The shear modulus and maximum zone-centre phonon frequency without LO shift of crystals that contain barium

This table contains 11 crystals that contain barium together with their shear modulus and maximum zone-centre phonon frequency without LO shift. None of the values were taken from elsewhere, since I calculated all of them with PBE in VASP.

```
crystal                    shear modulus (GPa)  max. phonon at Γ, no LO shift (cm⁻¹)
Ba2HfPbO6 (P4/mmm)                       80.08                                 662.3
BaI2 (fluorite)                           6.92                                  73.2
Ba2CaWO6 (I4/m)                          21.22                                 788.4
Ba3CaBr8 (Pm-3m)                          6.60                                 126.5
Ba2SrO3 (P-3m1)                          41.42                                 392.4
BaZn (CsCl type)                         15.71                                  97.2
CsBaI3 (cubic perovskite)                 4.41                                 113.8
BaTiO3 (R3m)                             41.06                                 540.4
BaMg2P2 (P-3m1)                          37.83                                 299.7
Ba3CaCl8 (Pm-3m)                          9.63                                 195.9
BaPbSO6 (F-43m)                          26.16                                 722.7
```

Of all the crystals in the table, Ba2HfPbO6 has the highest shear modulus (80.08 GPa) and CsBaI3 the lowest (4.41 GPa). In general I found that a higher shear modulus goes together with a higher maximum zone-centre phonon frequency without LO shift, but not in every case. An example that breaks the pattern is Ba2SrO3 compared with Ba2CaWO6. Its shear modulus (41.42 GPa) is higher than that of Ba2CaWO6 (21.22 GPa), and still its maximum zone-centre phonon frequency without LO shift (392.4 cm⁻¹) is lower than the 788.4 cm⁻¹ of Ba2CaWO6.

Calculations like these do not show whether all of these crystals can actually be made, and some of them exist only on paper.